## Electron affinity, ionisation energy and band gap of films that contain selenium

Table below has 17 films that contain selenium. Columns: electron affinity, ionisation energy and band gap. All values calculated with PBEsol+D3(BJ) in GPAW. Crystal structures: relaxed with PBE first. The values here were calculated on those.

```
crystal,crystal structure,film,electron affinity (eV),ionisation energy (eV),band gap (eV)
BaSeS(010),Cc,9.8 Å,3.16,4.386,1.226
BiSbSe3(100),Pnma,17.4 Å,4.30,5.188,0.887
InCuSe2(110),I-42d,6.2 Å,4.43,5.216,0.785
Te5Se(100),P2,5.8 Å,4.70,5.227,0.530
Cd2HgTe2Se(010),Imm2,9.2 Å,4.36,5.295,0.932
Hg3TeSe2(110),–,"7 Å, Se at the surface",4.91,5.424,0.513
Cd3TeSeS(100),Imm2,6.6 Å,4.19,5.430,1.239
SnSe2(001),Fd-3m,11.1 Å,5.29,5.499,0.211
BiSeCl(010),Pnma,8.3 Å,3.63,5.604,1.971
CdSe(11-20),NiAs type,10.2 Å,4.95,5.628,0.680
GaAgSe2(110),I-42d,8.6 Å,4.43,5.705,1.270
ZnSe(110),zinc blende,6.1 Å,3.82,5.755,1.934
Zn2SeS(11-20),P3m1,9.9 Å,3.91,5.955,2.050
LiInSe2(010),Pna2_1,17.1 Å,4.39,6.043,1.653
ZnBeSe2(110),I-42d,3.9 Å,2.83,6.133,3.299
ZnCdSeS(11-20),P3m1,4.1 Å,3.71,6.171,2.463
MgZnSeS(11-20),P3m1,4.1 Å,3.22,6.404,3.184
```

As electron affinity goes up, band gap mostly goes down. A few rows do not fit. Zn2SeS(11-20) is an exception with respect to BaSeS(010). Its electron affinity is larger (3.91 eV against 3.16 eV), but its band gap is larger (2.050 eV against 1.226 eV). Same for GaAgSe2(110) and BiSbSe3(100). GaAgSe2(110) has the larger electron affinity, 4.43 eV against 4.30 eV. Its band gap of 1.270 eV is still larger than the 0.887 eV of BiSbSe3(100). Average electron affinity: 3.50 eV over the 5 crystals that contain zinc, 4.39 eV over all others. SnSe2(001) has the largest electron affinity in the table, 5.29 eV. ZnBeSe2(110) has the smallest, 2.83 eV.